The following table contains calculated values of the density and mean nearest-neighbour distance for 15 crystals that contain boron. The calculations were performed in GPAW 26.7.0 with r2SCAN.

<table>
<tr><th>crystal</th><th>density (g/cm³)</th><th>mean nearest-neighbour distance (Å)</th></tr>
<tr><td>FeW2B2 (Immm)</td><td>14.46</td><td>2.10</td></tr>
<tr><td>WB2 (P6_3/mmc)</td><td>12.46</td><td>1.93</td></tr>
<tr><td>Ta3NbB4 (Pm-3m)</td><td>11.65</td><td>2.30</td></tr>
<tr><td>Nb2MoB6 (R-3m)</td><td>7.05</td><td>1.97</td></tr>
<tr><td>InBSb2 (P-4m2)</td><td>5.97</td><td>2.48</td></tr>
<tr><td>ScZn3B (Pm-3m)</td><td>5.77</td><td>2.26</td></tr>
<tr><td>InB3As4 (P-43m)</td><td>5.42</td><td>2.20</td></tr>
<tr><td>B12Bi2SbAs3P6 (Pm)</td><td>5.38</td><td>2.04</td></tr>
<tr><td>AlIn2BSb2As2 (Amm2)</td><td>5.32</td><td>2.43</td></tr>
<tr><td>Al2InBN4 (P3m1)</td><td>4.64</td><td>1.79</td></tr>
<tr><td>B6Sb2P3N (P3m1)</td><td>4.47</td><td>1.93</td></tr>
<tr><td>AlBAs2 (P-4m2)</td><td>4.29</td><td>2.22</td></tr>
<tr><td>AlB3N4 (P-4m2)</td><td>3.46</td><td>1.63</td></tr>
<tr><td>Al2InBP4 (P3m1)</td><td>3.21</td><td>2.26</td></tr>
<tr><td>NaBS2 (Pmc2_1)</td><td>1.89</td><td>2.04</td></tr>
</table>

At 14.46 g/cm³, the density of FeW2B2 is the highest in this set. That of NaBS2, at 1.89 g/cm³, is the lowest. Comparing mean nearest-neighbour distance with density across the table does not reveal a consistent trend. Averaged over the 5 crystals that contain aluminium, the density is 4.18 g/cm³. For the others, the average is 7.45 g/cm³.